## Mean nearest-neighbour distance, transverse speed of sound and elastic constant C12 of crystals that contain lead

Calculations with PBEsol in the unnamed code give the mean nearest-neighbour distance, transverse speed of sound and elastic constant C12 of 8 crystals that contain lead, collected in the table below.

| crystal | mean nearest-neighbour distance (Å) | transverse speed of sound (km/s) | C12 (GPa) |
|---|---|---|---|
| ZrTiPb2O6 (P4mm) | 2.062 | 2.384 | 81.19 |
| HfTiPb2O6 (P4/mmm) | 2.136 | 3.152 | 137.23 |
| La2ZrPbO6 (R-3) | 2.191 | 2.537 | 107.99 |
| Ge3Pb2C (P3m1) | 2.315 | 1.836 | 37.14 |
| MgPb2Br6 (P-31m) | 2.764 | 1.448 | 24.84 |
| Pb3SeS2 (I4/mmm) | 2.946 | 1.994 | 59.96 |
| Pb3SeS2 (P-3m1) | 2.971 | 2.002 | 29.93 |
| K4PbP2 (R-3m) | 3.032 | 1.676 | 10.68 |

Where the elastic constant C12 is higher, the mean nearest-neighbour distance is mostly smaller. HfTiPb2O6 and ZrTiPb2O6 go against this tendency. HfTiPb2O6 has the higher elastic constant C12 (137.23 GPa against 81.19 GPa), yet its mean nearest-neighbour distance is larger than that of ZrTiPb2O6: 2.136 Å compared with 2.062 Å. Looking at mean nearest-neighbour distance alone, K4PbP2 leads with 3.032 Å, and ZrTiPb2O6 trails with 2.062 Å.